Defect formation energy and density of states near the Fermi level across point defects in crystals that contain tantalum

This table holds defect formation energy and density of states near the Fermi level for 10 point defects in crystals that contain tantalum. The values come from PBE calculations in VASP 6.6.1.

| crystal | crystal structure | defect | defect formation energy (eV) | DOS within 0.4 eV of the Fermi level (states/eV per atom) |
|---|---|---|---|---|
| Ta7Nb | Im-3m | Ta-on-Nb antisite, cell of 32 atoms | 0.0 | 1.305 |
| Ta3Sb | Pm-3n | H interstitial, cell of 33 atoms | -0.1 | 0.425 |
| TaMoN2 | P-3m1 | C interstitial, cell of 33 atoms | 3.9 | 0.408 |
| Ta6C2N | P312 | N interstitial, cell of 28 atoms | -0.4 | 0.375 |
| TaP2 | I4/mmm | P vacancy, cell of 26 atoms | -0.6 | 0.358 |
| TaSiC2 | P3m1 | C vacancy (site 6 of 6), cell of 35 atoms | 1.1 | 0.342 |
| TaWN2 | Imm2 | N vacancy (next to 2 Ta and 4 W), cell of 31 atoms | 1.1 | 0.307 |
| ZrTa5C6 | P-3m1 | C interstitial, cell of 37 atoms | 4.5 | 0.303 |
| TiTaSi4 | F222 | Ta-on-Ti antisite, cell of 36 atoms | 0.5 | 0.297 |
| ZrTaC2 | P4/mmm | Zr-on-Ta antisite, cell of 32 atoms | -0.7 | 0.253 |

The C interstitial in ZrTa5C6 has the highest defect formation energy in the table (4.5 eV), and the Zr-on-Ta antisite in ZrTaC2 has the lowest (-0.7 eV). The defect formation energy does not follow the density of states near the Fermi level in any clear way here. The defect formation energy of the N vacancy in TaWN2 is 1.1 eV, that of the C interstitial in ZrTa5C6 4.5 eV, although their density of states near the Fermi level is nearly the same (0.307 states/eV per atom against 0.303 states/eV per atom). All defects are neutral. Their energies refer to exchange of atoms with the pure elements.